The table lists surface energy, work function and mean nearest-neighbour distance for 15 films with (110) faces, all calculated with r2SCAN in VASP.

| crystal | crystal structure | film | surface energy (J/m²) | work function (eV) | mean nearest-neighbour distance (Å) |
|---|---|---|---|---|---|
| CrB(110) | I4_1/amd | 6.1 Å | 3.023 | 5.06 | 1.905 |
| Nb2Cr2CN(110) | P4mm | 8.6 Å | 2.010 | 4.14 | 2.043 |
| ZnO(110) | rock salt | 4.5 Å | 1.935 | 4.91 | 2.086 |
| HfTiN2(110) | P4/mmm | 8.8 Å | 1.591 | 2.14 | 2.095 |
| AlCuRu(110) | half-Heusler | 6.0 Å | 1.627 | 4.54 | 2.420 |
| TaFeSb(110) | half-Heusler | 6.2 Å | 2.230 | 4.18 | 2.484 |
| Al2Ru(110) | I4/mmm | 17.8 Å | 1.932 | 4.43 | 2.554 |
| HfNiSn(110) | half-Heusler | 6.5 Å | 2.102 | 4.37 | 2.567 |
| TaW(110) | Cmme | 9.2 Å | 3.343 | 4.01 | 2.656 |
| ZnSnSb2(110) | I-42d | 6.7 Å | 0.560 | 4.75 | 2.684 |
| LiIn(110) | CsCl type | 9.4 Å | 0.442 | 3.46 | 2.972 |
| YAg(110) | CsCl type | 7.6 Å | 1.095 | 3.28 | 3.058 |
| LaTe(110) | rock salt | 11.3 Å | 0.779 | 2.69 | 3.178 |
| YHg(110) | CsCl type | 15.6 Å | 1.022 | 3.62 | 3.182 |
| KHg2(110) | Imma | 4.3 Å | 0.314 | 2.67 | 3.237 |

The surface energy broadly runs against the mean nearest-neighbour distance: a larger mean nearest-neighbour distance usually comes with a lower surface energy. Compare TaW(110) with ZnO(110): TaW(110) has the larger mean nearest-neighbour distance (2.656 Å against 2.086 Å) but the higher surface energy (3.343 J/m² against 1.935 J/m²). Range of surface energy: from 0.314 J/m² for KHg2(110) up to 3.343 J/m² for TaW(110). For TaW(110) and ZnSnSb2(110) the mean nearest-neighbour distance is almost equal (2.656 Å, 2.684 Å), while the surface energy is 3.343 J/m² for the first and 0.560 J/m² for the second.